The table below lists the phonon-limited resistivity at 300 K and Fermi velocity of 10 crystals of two elements, all calculated with r2SCAN in the unnamed plane-wave code.

| crystal | structure | resistivity from phonons at 300 K (μΩ cm) | mean Fermi velocity (×10⁵ m/s) |
|---|---|---|---|
| PtRh3 | I4/mmm | 6 | 4.2 |
| LiCd | Fd-3m | 8 | 10.9 |
| HfB | rock salt | 9 | 7.3 |
| RhRu2 | CdI2 type | 9 | 5.6 |
| Cu2Rh | CdI2 type | 10 | 3.8 |
| NiIr | R-3m | 10 | 4.0 |
| Ga2Au | antifluorite | 10 | 11.6 |
| ScCu2 | I4/mmm | 13 | 5.3 |
| Ta2Mo | I4/mmm | 13 | 5.0 |
| HfN | rock salt | 16 | 11.1 |

In this set of crystals, knowing the phonon-limited resistivity at 300 K tells us little about the Fermi velocity. Averaging the phonon-limited resistivity at 300 K over the 3 crystals that contain rhodium gives 8 μΩ cm, compared with 11 μΩ cm for the rest. Of all the crystals in the table, HfN has the highest phonon-limited resistivity at 300 K, 16 μΩ cm, and PtRh3 the lowest, 6 μΩ cm.